**Computed densities of states near the Fermi level for crystals that contain molybdenum**

We calculated the densities of states near the Fermi level of 8 crystals that contain molybdenum. The calculations used PBEsol and were run in FLEUR MaX-R8.1. The crystal structures were relaxed beforehand with another method, PBE. Unlike the other columns, the mean atomic mass was not calculated. It is taken from the formula.

| crystal | mean atomic mass (u) | DOS within 0.2 eV of the Fermi level (states/eV per atom) |
|---|---|---|
| NiMoP2 (P6_3/mmc) | 54 | 0.31 |
| TaReMo2P4 (Pmm2) | 85 | 0.38 |
| W5Mo (Cmmm) | 169 | 0.50 |
| NbWMo6 (Pmmm) | 107 | 0.51 |
| TaNbMo3 (R3m) | 112 | 0.53 |
| CrMo3N4 (P2/m) | 49 | 0.55 |
| WMo7 (P2/m) | 107 | 0.63 |
| Co3Pt2Mo5 (P4/mmm) | 105 | 0.68 |

The mean atomic mass does not follow the density of states near the Fermi level in any clear way here. Of all crystals in the table, Co3Pt2Mo5 has the highest density of states near the Fermi level and NiMoP2 the lowest.